**Calculated bulk modulus, density of states near the Fermi level, mean nearest-neighbour distance and maximum zone-centre phonon frequency without LO shift of crystals that contain sulfur**

Calculations with PBEsol in GPAW were made for 6 crystals that contain sulfur, and the bulk modulus, density of states near the Fermi level, mean nearest-neighbour distance and maximum zone-centre phonon frequency without LO shift obtained from them are listed below.

| crystal | structure | bulk modulus (GPa) | DOS within 0.2 eV of the Fermi level (states/eV per atom) | mean nearest-neighbour distance (Å) | max. phonon at Γ, no LO shift (cm⁻¹) |
|---|---|---|---|---|---|
| ScS | rock salt | 112.06 | 0.5 | 2.5733 | 329 |
| Ir3Sn2S2 | R-3m | 136.03 | 0.4 | 2.4474 | 441 |
| SrGeS3 | cubic perovskite | 68.37 | 0.5 | 2.5751 | 286 |
| Pb3Se2S | P-3m1 | 56.09 | 0.3 | 2.9999 | 200 |
| WS3 | ReO3 type | 104.32 | 0.6 | 2.3198 | 379 |
| MgCu2SeS2 | I-4m2 | 75.61 | 0.6 | 2.2869 | 346 |

Among the crystals of the table, Ir3Sn2S2 had the highest maximum zone-centre phonon frequency without LO shift, at 441 cm⁻¹, and Pb3Se2S the lowest, at 200 cm⁻¹. As a tendency, the bulk modulus increased along with the maximum zone-centre phonon frequency without LO shift across the table. An exception was found in WS3 and ScS. Although the maximum zone-centre phonon frequency without LO shift was higher for WS3 (379 cm⁻¹) than for ScS (329 cm⁻¹), the bulk modulus of WS3 was lower: 104.32 GPa against 112.06 GPa.